Listed here are 9 crystals that contain sulfur with their volume per atom, shear modulus, transverse speed of sound and heat capacity at 300 K, all calculated with PET-OMAD-S using UPET.

| crystal | structure | volume per atom (Å³) | shear modulus (GPa) | transverse speed of sound (km/s) | isobaric heat capacity at 300 K (J/(K·mol of atoms)) |
|---|---|---|---|---|---|
| Pb4SeS3 | Pm-3m | 26.43 | 25 | 1.8 | 25.90 |
| Ba4SeS3 | Pm-3m | 32.79 | 23 | 2.3 | 24.69 |
| Mg4Se3S | Pm-3m | 19.53 | 44 | 3.4 | 24.02 |
| NaLaS2 | R-3m | 25.00 | 20 | 2.3 | 23.82 |
| Cd4TeS3 | P-43m | 26.90 | 16 | 1.7 | 23.57 |
| Hf4SiGe3S4 | I-42m | 16.73 | 76 | 2.9 | 23.12 |
| SnS2 | Fd-3m | 22.91 | 29 | 2.6 | 22.79 |
| ZnBeS2 | P3m1 | 16.69 | 46 | 3.6 | 20.70 |
| BeSO4 | I-4 | 11.94 | 36 | 3.8 | 14.40 |

The shear modulus ranges from 16 GPa for Cd4TeS3 to 76 GPa for Hf4SiGe3S4. Where the volume per atom is larger, the shear modulus is generally lower. One departure from the tendency involves Hf4SiGe3S4 and BeSO4. Although Hf4SiGe3S4 has the larger volume per atom of the two, at 16.73 Å³ against 11.94 Å³, its shear modulus of 76 GPa is higher than the 36 GPa of BeSO4. Compare Hf4SiGe3S4 and ZnBeS2: the volume per atom differs little (16.73 Å³ against 16.69 Å³), while the shear modulus differs markedly (76 GPa against 46 GPa).